## Table of net spin moment per atom, density and volume per atom for crystals that contain germanium

This table holds net spin moment per atom, density and volume per atom for 7 crystals that contain germanium, each obtained from r2SCAN-L calculations run in VASP.

```
crystal   structure  net moment per atom (μB)  density (g/cm³)  volume per atom (Å³)
CrCo2Ge     Heusler                      1.00            8.655                  11.6
Co2ReGe     Heusler                      1.21           12.188                  12.8
MnCo2Ge     Heusler                      1.25            8.776                  11.6
MnCoIrGe      F-43m                      1.25           11.953                  13.2
MnCoRhGe      F-43m                      1.25            9.279                  12.9
MnCoAuGe      F-43m                      1.46           10.575                  15.1
MnCoPtGe      F-43m                      1.50           11.363                  13.9
```

A larger net spin moment per atom tends to go with a larger volume per atom in this set. Compare MnCo2Ge with Co2ReGe: net spin moment per atom 1.25 μB and 1.21 μB, volume per atom 11.6 Å³ and 12.8 Å³. Here the larger net spin moment per atom comes with the smaller volume per atom. The net spin moment per atom ranges from 1.00 μB for CrCo2Ge to 1.50 μB for MnCoPtGe.